The table below gives the density of states near the Fermi level, net spin moment per atom and degree of spin polarisation near the Fermi level of 9 crystals that contain manganese, as calculated with LDA in FLEUR. All structures used here had first been relaxed with PBEsol. The mean atomic mass is listed for reference. It follows from the formula and is not a result of the calculations.

```
crystal      structure  mean atomic mass (u)  DOS within 0.2 eV of the Fermi level (states/eV per atom)  net moment per atom (μB)  degree of spin polarisation (%)
Mn2Co3Pt          Cmmm                  80.3                                                      1.512                       1.5                                8
MnAl3       Cu3Au type                  34.0                                                      0.582                       0.5                               43
RbMnBi          P4/nmm                 116.5                                                      0.816                       1.4                               33
MnW2B2          P4/mbm                  88.8                                                      0.633                       0.3                               26
MnFe2Co           P2/m                  56.4                                                      1.558                       1.7                                5
Mn3ZnN           Pm-3m                  48.8                                                      0.933                       0.6                                6
MnFe4Co3        P4/mmm                  56.9                                                      1.150                       2.0                               21
Mn2CoRhGe2       P-6m2                  69.5                                                      0.752                       0.9                                8
Mn3GaN           Pm-3m                  49.7                                                      0.707                       0.5                               17
```

The net spin moment per atom is largest for MnFe4Co3 (2.0 μB) and smallest for MnW2B2 (0.3 μB). A tendency can be seen for the net spin moment per atom to be larger where the density of states near the Fermi level is higher. Against this tendency, Mn2Co3Pt has a higher density of states near the Fermi level than MnFe4Co3 (1.512 states/eV per atom against 1.150 states/eV per atom) and still a smaller net spin moment per atom (1.5 μB against 2.0 μB). For the 4 crystals that contain cobalt, the mean net spin moment per atom is 1.5 μB. For the remaining ones, it is 0.7 μB.